# Computed lattice parameter c, shear modulus and effective hole mass across crystals of space group Cm

Here we compare lattice parameter c, shear modulus and effective hole mass for 9 crystals of space group Cm. The values come from calculations with PBE, run in Quantum ESPRESSO 7.5.

```
crystal       c (Å)  shear modulus (GPa)  hole mass (mₑ)
Si10GeSn       6.84                56.09           0.196
Al4SbAs2P      7.10                37.97           0.235
Al4AsP3        6.81                45.29           0.314
B4PN3          4.79               259.32           0.324
MgZn4CdO6      5.36                36.38           0.505
MgZn2CdO4      5.84                32.94           0.587
NaSiGeN3       5.05                94.94           1.561
NaLiSi2Ge2N6   5.02                93.14           1.625
LiSiGeN3       4.96               101.09           1.997
```

Crystals with a larger lattice parameter c mostly have a lower shear modulus. The trend is not strict. Not every crystal fits. Si10GeSn has a larger lattice parameter c than MgZn4CdO6 (6.84 Å against 5.36 Å), but a higher shear modulus (56.09 GPa against 36.38 GPa). At the top of the range is B4PN3, with the highest shear modulus: 259.32 GPa. At the bottom is MgZn2CdO4, with 32.94 GPa.